For this exercise we take 15 films that contain selenium and tabulate their minimum direct gap and electron affinity. Every value was calculated with LDA, using SIESTA 5.4.2. It should be borne in mind that the atomic positions and cell shapes come from a prior relaxation with PBE.

<table>
<tr><th>crystal</th><th>crystal structure</th><th>film</th><th>minimum direct gap (eV)</th><th>electron affinity (eV)</th></tr>
<tr><td>Pb2SeS(11-20)</td><td>R-3m</td><td>4.3 Å</td><td>1.8</td><td>3.3</td></tr>
<tr><td>Zn3Se2S(11-20)</td><td>P3m1</td><td>4.0 Å</td><td>2.8</td><td>3.4</td></tr>
<tr><td>Mg4Te3Se(010)</td><td>Cm</td><td>9.0 Å</td><td>2.5</td><td>3.5</td></tr>
<tr><td>Zn2Hg3Te3Se2(11-20)</td><td>R3m</td><td>4.5 Å</td><td>1.9</td><td>3.7</td></tr>
<tr><td>AlInCu2Se4(11-20)</td><td>P-3m1</td><td>3.9 Å</td><td>2.0</td><td>3.8</td></tr>
<tr><td>Zn4CdSe5(100)</td><td>I-4m2</td><td>8.2 Å</td><td>1.7</td><td>4.1</td></tr>
<tr><td>Zn3Cd2SeS4(11-20)</td><td>R3m</td><td>8.0 Å</td><td>2.1</td><td>4.3</td></tr>
<tr><td>Zn3Cd3TeSe3S2(10-10)</td><td>P31m</td><td>12.6 Å</td><td>1.5</td><td>4.3</td></tr>
<tr><td>Ga2Se3(010)</td><td>Cc</td><td>12.0 Å</td><td>1.2</td><td>4.4</td></tr>
<tr><td>PtTeSe(11-20)</td><td>P3m1</td><td>3.9 Å</td><td>1.0</td><td>4.5</td></tr>
<tr><td>Cd2SeS(11-20)</td><td>P3m1</td><td>8.6 Å</td><td>1.7</td><td>4.5</td></tr>
<tr><td>ZnHg2Te2Se(100)</td><td>I-4m2</td><td>9.0 Å</td><td>0.8</td><td>4.5</td></tr>
<tr><td>Ge4Se5S3(100)</td><td>C2</td><td>10.2 Å</td><td>1.2</td><td>4.5</td></tr>
<tr><td>Bi2Sb2Te5Se(010)</td><td>Cm</td><td>6.4 Å</td><td>0.5</td><td>4.5</td></tr>
<tr><td>GeSe2(110)</td><td>I-42d</td><td>8.6 Å</td><td>1.4</td><td>4.7</td></tr>
</table>

The largest electron affinity in the table belongs to GeSe2(110), at 4.7 eV, and the smallest to Pb2SeS(11-20), at 3.3 eV. As a general tendency, where the electron affinity is larger, the minimum direct gap is smaller. Compare Zn3Cd2SeS4(11-20) with Pb2SeS(11-20). The electron affinity of Zn3Cd2SeS4(11-20) is larger (4.3 eV against 3.3 eV), while its minimum direct gap is larger (2.1 eV against 1.8 eV). Comparing Cd2SeS(11-20) with Ga2Se3(010) gives another exception. Although Cd2SeS(11-20) has the larger electron affinity, at 4.5 eV against 4.4 eV, its minimum direct gap of 1.7 eV is larger than the 1.2 eV found for Ga2Se3(010).